**Calculated elastic constant C11 and Debye temperature of crystals that contain titanium**

Below are 6 crystals that contain titanium with their elastic constant C11 and Debye temperature, all calculated with MACE-MPA-0 using MACE.

| crystal | structure | C11 (GPa) | elastic Debye temperature (K) |
|---|---|---|---|
| Ti2NiRh | P4/mmm | 172.95 | 287.6 |
| HfTiNb2Si4 | R3m | 200.21 | 408.3 |
| TiTaGe2 | P4/mmm | 230.78 | 342.7 |
| La3TiAl2O9 | P4/mmm | 337.92 | 609.2 |
| LuTiN2 | P4/mmm | 428.99 | 610.9 |
| TiCr3Mo4N8 | P3m1 | 568.75 | 733.2 |

The highest Debye temperature belongs to TiCr3Mo4N8, at 733.2 K, and the lowest Debye temperature to Ti2NiRh, at 287.6 K. Where the elastic constant C11 is higher, the Debye temperature tends to be higher as well. TiTaGe2 and HfTiNb2Si4 go against it. Although the elastic constant C11 of TiTaGe2 (230.78 GPa) is higher than that of HfTiNb2Si4 (200.21 GPa), its Debye temperature (342.7 K) is lower than the 408.3 K of HfTiNb2Si4.